The table lists transverse speed of sound, Poisson's ratio and Young's modulus for 11 crystals that contain chromium, calculated with SevenNet-l3i5 in SevenNet 0.13.0.

\begin{tabular}{lrrrr}
\hline
crystal & structure & transverse speed of sound (km/s) & Poisson's ratio & Young's modulus (GPa) \\
\hline
CrMoC2 & Pmm2 & 4.744 & 0.3148 & 446 \\
TaNbCrC3 & I4mm & 4.018 & 0.2882 & 389 \\
Ti7CrN8 & P-3m1 & 5.120 & 0.2796 & 362 \\
Hf3CrMo2N6 & P3m1 & 3.058 & 0.3105 & 270 \\
Hf3CrN4 & Pm-3m & 2.814 & 0.3247 & 251 \\
CrPd3Rh5 & Imm2 & 2.377 & 0.3615 & 174 \\
HfCrCN & R3m & 2.441 & 0.3821 & 166 \\
Cr2Al2C3 & C2/m & 3.752 & 0.3071 & 165 \\
HfNbCrN3 & P3m1 & 2.320 & 0.3785 & 143 \\
NbCrC & P3m1 & 2.685 & 0.3883 & 141 \\
ZrCrAgTe4 & P2/m & 1.311 & 0.3513 & 29 \\
\hline
\end{tabular}

Crystals with a higher transverse speed of sound tend to have a higher Young's modulus as well, though not in every case. The comparison of Cr2Al2C3 with Hf3CrN4 runs against the tendency: the transverse speed of sound of Cr2Al2C3 is higher (3.752 km/s against 2.814 km/s), whereas its Young's modulus is lower (165 GPa against 251 GPa). The highest Young's modulus in the table belongs to CrMoC2 (446 GPa), the lowest to ZrCrAgTe4 (29 GPa).